### Computed defect formation energy and density of states near the Fermi level for point defects in crystals that contain hafnium

The table lists the defect formation energy and density of states near the Fermi level of 10 point defects in crystals that contain hafnium, calculated with PBEsol in VASP.

\begin{tabular}{lrrrr}
\hline
crystal & crystal structure & defect & defect formation energy (eV) & DOS within 0.4 eV of the Fermi level (states/eV per atom) \\
\hline
HfTiN2 & P-6m2 & Ti-on-Hf antisite, cell of 36 atoms & 0.191 & 0.297 \\
Hf2Cu & I4/mmm & Cu-on-Hf antisite, −1\% biaxial strain in the (001) plane, cell of 27 atoms & 1.137 & 0.699 \\
Hf2PtIrSi2 & Pmc2\_1 & Si-on-Ir antisite, cell of 24 atoms & 1.842 & 0.388 \\
MgHfFe2Re2 & Pm & Re vacancy (site 3 of 4), cell of 35 atoms & 1.848 & 0.921 \\
Hf3Nb5N8 & Pmm2 & Nb vacancy (site 3 of 4), cell of 31 atoms & 2.166 & 0.294 \\
HfTiSiGe & Pm & Ti-on-Ge antisite (next to 4 Hf, 2 Si and 3 Ti), cell of 32 atoms & 2.426 & 0.493 \\
HfAl2 & P6\_3/mmc & Al-on-Hf antisite, cell of 36 atoms & 2.568 & 0.397 \\
Hf2NbCN2 & P3m1 & C interstitial, cell of 25 atoms & 4.262 & 0.282 \\
Hf3Ti3N4 & R32 & Ti interstitial, cell of 41 atoms & 5.182 & 0.443 \\
CaHfAs2 & R-3m & Hf vacancy, −0.5\% biaxial strain in the (0001) plane, cell of 27 atoms & 5.542 & 0.377 \\
\hline
\end{tabular}

Across these crystals, knowing the defect formation energy tells little about the density of states near the Fermi level. The defects are neutral, and their energies refer to atoms exchanged with the pure elements.